The table below lists the density, band gap, effective hole mass and mean nearest-neighbour distance of 6 crystals that contain sulfur, all calculated with LDA in VASP.

| crystal | structure | density (g/cm³) | band gap (eV) | hole mass (mₑ) | mean nearest-neighbour distance (Å) |
|---|---|---|---|---|---|
| Mo2SeS3 | P3m1 | 5.8 | 0.649 | 0.8 | 2.405 |
| Cd8Se7S | Pm | 5.7 | 0.511 | 0.2 | 2.581 |
| Zn8Cd2TeSe4S5 | Pm | 5.2 | 0.855 | 0.3 | 2.361 |
| MgZn3Se3S | Pm | 4.7 | 1.548 | 0.3 | 2.389 |
| SrS | rock salt | 3.8 | 2.119 | 0.5 | 2.957 |
| CaZnSeS | P3m1 | 3.6 | 1.760 | 0.4 | 2.455 |

On the whole, the band gap runs against the density, with crystals of higher density mostly showing a smaller band gap. The trend does not hold for every pair. For Mo2SeS3 the density is 5.8 g/cm³, higher than the 5.7 g/cm³ of Cd8Se7S, but the band gap of Mo2SeS3 is 0.649 eV, which is larger than the 0.511 eV found for Cd8Se7S. The band gap ranges from 0.511 eV for Cd8Se7S to 2.119 eV for SrS.

It is well established that LDA usually gives band gaps smaller than those measured.